The table lists band gaps for 15 crystals of space group P4/mmm that contain oxygen, calculated with PBEsol in SIESTA. Atomic positions and cell parameters were taken from a preceding r2SCAN relaxation. The column for mean atomic mass is derived from the composition alone.

```
crystal     mean atomic mass (u)  band gap (eV)
BaHf2PbO6                  79.75           3.37
NbSnPb2O6                  72.20           0.00
KHf2BiO6                   70.11           2.08
ZrNbPb2O6                  69.45           0.00
Ba2ZrHfO6                  64.04           3.15
KSn2BiO6                   58.15           1.35
LuAl2BiO6                  53.39           2.75
SrHfAl2O6                  41.61           2.10
CsLaP2O7                   40.52           0.00
Ca2HfTiO6                  40.25           1.64
LaYAl2O6                   37.78           3.08
LaTiAl2O6                  33.67           0.00
Sr2CaTi3O9                 33.53           1.79
SrZrAl2O6                  32.88           1.68
SrTiAl2O6                  28.54           0.37
```

In the series SrTiAl2O6 0.37 eV, SrZrAl2O6 1.68 eV, SrHfAl2O6 2.10 eV, one element is replaced by the next one down its group at each step, and the band gap rises at every step. From these data, no systematic connection between mean atomic mass and band gap can be stated. The mean atomic mass is almost equal for KHf2BiO6 (70.11 u) and ZrNbPb2O6 (69.45 u). The band gap, however, differs clearly: 2.08 eV against 0.00 eV. Mean band gap: 2.47 eV for the 5 crystals that contain hafnium, 1.10 eV for the remaining crystals.